Computed values of work function and mean nearest-neighbour distance for films that contain copper

Listed below are the work function and mean nearest-neighbour distance of 15 films that contain copper. None of the values is taken from experiment: each was calculated with r2SCAN+rVV10, with the unnamed plane-wave code used for the runs.

| crystal | crystal structure | film | work function (eV) | mean nearest-neighbour distance (Å) |
|---|---|---|---|---|
| Ba2CuO3(100) | Immm | 7.5 Å | 2.10 | 2.112 |
| NiCu2(110) | fluorite | 5.6 Å | 4.91 | 2.302 |
| VCoCu(010) | Imm2 | 7.0 Å | 4.59 | 2.407 |
| Ni2Cu7(10-10) | P-31m | 11.2 Å | 4.56 | 2.439 |
| Al5CoCu(100) | – | 9 Å, Cu at the surface | 4.57 | 2.476 |
| Cu4Pd(010) | I4/m | 7.3 Å | 4.66 | 2.506 |
| TiCu3Sn2(10-10) | – | 11 Å, Ti at the surface | 4.82 | 2.506 |
| AlCu3Sn2(10-10) | – | 11 Å, Al at the surface | 4.35 | 2.516 |
| Cu3Ge(0001) | P6_3/mmc | 12.5 Å | 4.80 | 2.551 |
| Cu3SbTe4(100) | I-42m | 15.1 Å | 5.10 | 2.553 |
| CuSn(10-10) | – | 11 Å, Sn at the surface | 4.52 | 2.556 |
| Cu3Sn2Bi(10-10) | – | 11 Å, Bi at the surface | 4.31 | 2.560 |
| InCu2Sb(11-20) | P-6m2 | 10.5 Å | 4.64 | 2.566 |
| Nb2Al3Cu(10-10) | P6_3/mmc | 13.3 Å | 4.26 | 2.600 |
| Al6CuAg(010) | – | 12 Å, Cu at the surface | 4.22 | 2.608 |

For the crystals listed here, the work function cannot be predicted from the mean nearest-neighbour distance in any clear way. At one end of the range lies Cu3SbTe4(100), whose work function of 5.10 eV is the largest in the table. At the other end lies Ba2CuO3(100), with 2.10 eV.